**Calculated density of states near the Fermi level, distance to the site's neighbours and change in volume per atom of point defects in crystals that contain aluminium**

My calculations with HISS in the unnamed plane-wave code gave the density of states near the Fermi level, distance to the site's neighbours and change in volume per atom of the 11 point defects in crystals that contain aluminium shown in the table.

| crystal | crystal structure | defect | DOS within 0.4 eV of the Fermi level (states/eV per atom) | mean distance to neighbours (Å) | change in volume (%) |
|---|---|---|---|---|---|
| MnAl2Si | P6_3/mmc | Zn-doped, cell of 32 atoms | 0.3 | 2.63 | 0.09 |
| MnAl12 | Im-3 | Re-doped, cell of 52 atoms | 0.2 | 2.69 | 0.87 |
| Al2Cu | I4/mcm | 3.12% Ni | 0.3 | 2.87 | −1.11 |
| AlCo | CsCl type | Zn-doped, cell of 32 atoms | 0.1 | 2.45 | 0.22 |
| TaAl4Ir5 | P4/mmm | Nb-doped, cell of 40 atoms | 0.1 | 2.86 | 0.01 |
| AlP | NiAs type | 4.17% Si | 0.1 | 2.57 | 0.64 |
| Ba3Al3Ga2 | P6_3/mmc | Cu-doped, cell of 32 atoms | 0.3 | 2.50 | −0.22 |
| Al3Ir | P6_3/mmc | 25% Co | 0.1 | 2.60 | −2.35 |
| TiAlCu2 | Heusler | Cd-doped, cell of 32 atoms | 0.3 | 2.66 | 1.10 |
| Al | I4/mmm | 3.12% Ru | 0.3 | 2.74 | −1.88 |
| TiAl3 | I4/mmm | 4.17% In | 0.3 | 2.86 | 1.48 |

I found the largest change in volume per atom for TiAl3 with 4.17% In, at 1.48 %, while the smallest belongs to Al3Ir with 25% Co, at −2.35 %. I could not find any clear relation between the change in volume per atom and the density of states near the Fermi level in this table.